This table gives the ionisation energy and band gap of 6 films that contain arsenic. The values are results of calculations with LDA in SIESTA. The crystal structures had been relaxed beforehand with PBE.

```
crystal,crystal structure,film,ionisation energy (eV),band gap (eV)
Al2GaAs3(100),Imm2,4.1 Å,5.6,1.85
In5AsP4(11-20),R3m,4.2 Å,5.5,1.79
Ga2InSbAs2(11-20),P3m1,4.3 Å,5.2,1.33
GaInSbAs(11-20),R3m,4.4 Å,5.2,1.31
GaIn5As6(010),Cm,6.5 Å,5.1,0.59
CdAs(001),Pbca,12.3 Å,4.7,0.36
```

Of all entries, Al2GaAs3(100) has the highest ionisation energy (5.6 eV). At the other end stands CdAs(001), with 4.7 eV. On the whole, the ionisation energy is higher where the band gap is larger. This is a tendency, not a law.